Here you find calculated mean nearest-neighbour distance and energy above the bulk for 7 sheets that contain tin. The method is PBE+D3(BJ), and the program is GPAW.

| crystal | form | mean nearest-neighbour distance (Å) | energy above the bulk (J/m²) |
|---|---|---|---|
| SnPb3O4 | single layer | 2.2001 | 0.44 |
| VSnSe4 | single layer | 2.5461 | 0.47 |
| CdSnS3 | 2 layers | 2.5594 | 0.47 |
| ZnSnSe2 | 2 layers | 2.5628 | 0.40 |
| ZrSn2S6 | 2 layers | 2.5642 | 0.35 |
| Sn2SeS3 | 2 layers | 2.6044 | 0.34 |
| TiSn2Se6 | single layer | 2.6222 | 0.41 |

Crystals with a larger mean nearest-neighbour distance tend to have a lower energy above the bulk. Not all crystals follow it. TiSn2Se6 has a larger mean nearest-neighbour distance than ZrSn2S6, 2.6222 Å versus 2.5642 Å. Its energy above the bulk, however, is higher: 0.41 J/m² versus 0.35 J/m². Similar mean nearest-neighbour distance does not mean similar energy above the bulk. CdSnS3 has 2.5594 Å and ZrSn2S6 has 2.5642 Å. But the energy above the bulk is 0.47 J/m² for CdSnS3 and 0.35 J/m² for ZrSn2S6.